Calculated surface energy, maximum atomic spin moment and density of states near the Fermi level for films that contain cobalt

Table of surface energy, maximum atomic spin moment and density of states near the Fermi level, calculated with PBEsol in VASP 6.6.1, covering 13 films that contain cobalt.

| crystal | crystal structure | film | surface energy (J/m²) | max. spin moment of an atom (μB) | DOS within 0.2 eV of the Fermi level (states/eV per atom) |
|---|---|---|---|---|---|
| Co3Ni2Ru(11-20) | P3m1 | 7.6 Å | 2.86 | 1.891 | 1.440 |
| CoRh(11-20) | R-3m | 5.2 Å | 2.67 | 1.987 | 1.425 |
| Mn2Fe2Co(100) | C2/m | 11.5 Å | 3.20 | 2.929 | 1.260 |
| CoPd(11-20) | WC type | 8.0 Å | 2.08 | 1.999 | 1.193 |
| FeCo3(100) | P2/m | 8.4 Å | 2.90 | 2.822 | 1.125 |
| Co2Si(100) | Pnma | 9.6 Å | 2.75 | 1.379 | 1.068 |
| AlCo(10-10) | R-3m | 3.9 Å | 1.94 | 1.299 | 1.046 |
| ThCo2Sn2(100) | P4/nmm | 4.4 Å | 1.10 | 0.107 | 0.939 |
| TiCo(110) | CsCl type | 10.4 Å | 1.99 | 0.059 | 0.899 |
| Al2Co(11-20) | CdI2 type | 5.5 Å | 1.79 | 0.993 | 0.895 |
| CoCuAg(11-20) | P3m1 | 5.3 Å | 1.51 | 1.823 | 0.824 |
| FeCo(001) | Imma | 4.0 Å | 2.51 | 2.781 | 0.788 |
| Fe2CoRh(110) | P4/mmm | 8.2 Å | 2.41 | 3.015 | 0.775 |

Fe2CoRh(110) has the largest maximum atomic spin moment, at 3.015 μB. TiCo(110) has the smallest, at 0.059 μB. Where the maximum atomic spin moment is larger, the surface energy tends to be higher as well.

CoPd(11-20) goes against this: its maximum atomic spin moment is larger than that of Co2Si(100) (1.999 μB against 1.379 μB), yet its surface energy of 2.08 J/m² is lower than the 2.75 J/m² of Co2Si(100). Mean maximum atomic spin moment: 2.887 μB for the 4 crystals that contain iron, 1.282 μB for the rest.